# Crystals that contain indium compared by formation energy, density and mean nearest-neighbour distance

Below are 10 crystals that contain indium. For each, the table gives formation energy, density and mean nearest-neighbour distance, calculated with PBE in VASP.

| crystal | structure | formation energy (eV/atom) | density (g/cm³) | mean nearest-neighbour distance (Å) |
|---|---|---|---|---|
| In3BP4 | P-43m | -0.07 | 4.532 | 2.25 |
| CaIn2AsP | P6_3mc | -0.60 | 4.710 | 2.74 |
| AlGaInSbAs2 | Pmm2 | -0.24 | 4.825 | 2.58 |
| Al2Ga2In4Sb3As5 | Cm | -0.22 | 4.991 | 2.58 |
| AlIn5SbAs4P | Pm | -0.23 | 5.023 | 2.62 |
| Ga5InSb3As3 | Cm | -0.22 | 5.246 | 2.57 |
| AlIn2AsN4 | I-42m | 0.03 | 5.563 | 2.02 |
| InCd | WC type | 0.04 | 7.350 | 3.26 |
| InAg2BiSb2 | R3m | 0.05 | 7.912 | 2.96 |
| InNi2 | P6_3/mmc | -0.03 | 9.081 | 2.54 |

In most cases, the density is higher when the formation energy is higher. This is a tendency, not a law. One exception is In3BP4 compared with AlIn5SbAs4P. The formation energy of In3BP4 is higher (-0.07 eV/atom against -0.23 eV/atom). Its density, 4.532 g/cm³, is still lower than the 5.023 g/cm³ of AlIn5SbAs4P. A mean formation energy of -0.25 eV/atom holds for the 6 crystals that contain arsenic. The remaining crystals average 0.00 eV/atom.